## Calculated values: formation energy, lattice parameter a and density of crystals of space group P-6m2 that contain fluorine

The table below lists formation energy, lattice parameter a and density for 6 crystals of space group P-6m2 that contain fluorine, calculated with r2SCAN+rVV10 in the unnamed plane-wave code.

| crystal | formation energy (eV/atom) | a (Å) | density (g/cm³) |
|---|---|---|---|
| HfGaN2F | -1.4293 | 3.38 | 8.2 |
| HfGaAs2F | -1.0291 | 3.88 | 6.8 |
| Lu2Cl3F3 | -3.0563 | 4.38 | 6.6 |
| HfGaP2F | -1.1261 | 3.81 | 5.8 |
| Y2Cl3F3 | -3.1937 | 4.44 | 4.2 |
| Sc2Cl3F3 | -2.7837 | 4.43 | 3.4 |

Of all entries, Y2Cl3F3 has the largest lattice parameter a, at 4.44 Å. HfGaN2F has the smallest, at 3.38 Å. In most cases, the crystal with the higher density has the smaller lattice parameter a. HfGaAs2F goes against this: its density is higher than that of HfGaP2F (6.8 g/cm³ against 5.8 g/cm³), yet its lattice parameter a is larger (3.88 Å against 3.81 Å).